Each of the 15 crystals that contain aluminium in the table has its elastic constant C44, mean nearest-neighbour distance and formation energy listed, as calculated with PET-OMAD-S+D3(BJ) in UPET.

```
crystal	C44 (GPa)	mean nearest-neighbour distance (Å)	formation energy (eV/atom)
ScAl2GaN4 (R-3m)	150.32	2.07	-1.335
YScAlN3 (P3m1)	128.92	2.19	-1.766
NaAlSi2N4 (I-4)	125.88	1.82	-1.174
Y2Al3In3N8 (R-3m)	109.63	2.20	-0.884
AlGa2N3 (P3m1)	90.03	1.91	-0.969
Al2BSbAs2 (I-4m2)	50.67	2.33	0.100
Al4SbAs3 (P-43m)	45.23	2.47	-0.255
AlGa2As2P (P3m1)	33.68	2.38	-0.327
AlP (wurtzite)	33.14	2.35	-0.507
Al4B3As6N (R3m)	30.31	2.09	-0.094
Al7Sb2As5 (R3m)	28.70	2.47	-0.239
AlGaIn4As6 (P3m1)	23.13	2.52	-0.163
Al4Se3S (P3m1)	14.51	2.40	-0.663
Al2SeS (P6_3mc)	12.77	2.37	-0.737
Al3GaTe2SeS (P3m1)	8.98	2.48	-0.442
```

- ScAl2GaN4 tops the table in elastic constant C44 with 150.32 GPa, while Al3GaTe2SeS comes last with 8.98 GPa.
- The mean nearest-neighbour distance and the elastic constant C44 tend to move in opposite directions: a larger mean nearest-neighbour distance usually comes with a lower elastic constant C44.
- Al4SbAs3 and Al2SeS go against this. The mean nearest-neighbour distance is 2.47 Å for Al4SbAs3 and 2.37 Å for Al2SeS, while the elastic constant C44 is 45.23 GPa for Al4SbAs3 and 12.77 GPa for Al2SeS, so Al4SbAs3 has the higher elastic constant C44 despite its larger mean nearest-neighbour distance.
- The same happens for YScAlN3 and AlGa2N3. Although YScAlN3 has the larger mean nearest-neighbour distance of the two (2.19 Å for YScAlN3, 1.91 Å for AlGa2N3), its elastic constant C44 is higher, with 128.92 GPa against 90.03 GPa for AlGa2N3.